Density, formation energy and lattice parameter c of crystals of the NiAs type that contain phosphorus

This table gives 9 crystals of the NiAs type that contain phosphorus with their density, formation energy and lattice parameter c, calculated in UPET with PET-OMat-S.

```json
[
  {"crystal": "BP", "density (g/cm³)": 3.34, "formation energy (eV/atom)": 0.8132, "c (Å)": 5.0255},
  {"crystal": "SnP", "density (g/cm³)": 5.57, "formation energy (eV/atom)": 0.0764, "c (Å)": 6.8375},
  {"crystal": "InP", "density (g/cm³)": 5.59, "formation energy (eV/atom)": 0.0724, "c (Å)": 6.6440},
  {"crystal": "WP", "density (g/cm³)": 12.20, "formation energy (eV/atom)": -0.3154, "c (Å)": 6.4978},
  {"crystal": "CoP", "density (g/cm³)": 6.24, "formation energy (eV/atom)": -0.5057, "c (Å)": 4.8626},
  {"crystal": "CrP", "density (g/cm³)": 5.61, "formation energy (eV/atom)": -0.5102, "c (Å)": 6.0156},
  {"crystal": "MoP", "density (g/cm³)": 7.26, "formation energy (eV/atom)": -0.5868, "c (Å)": 6.4551},
  {"crystal": "VP", "density (g/cm³)": 5.13, "formation energy (eV/atom)": -0.8360, "c (Å)": 6.2760},
  {"crystal": "NbP", "density (g/cm³)": 6.39, "formation energy (eV/atom)": -0.9036, "c (Å)": 6.7593}
]
```

The largest lattice parameter c belongs to SnP (6.8375 Å), the smallest lattice parameter c to CoP (4.8626 Å). Here density says little about lattice parameter c.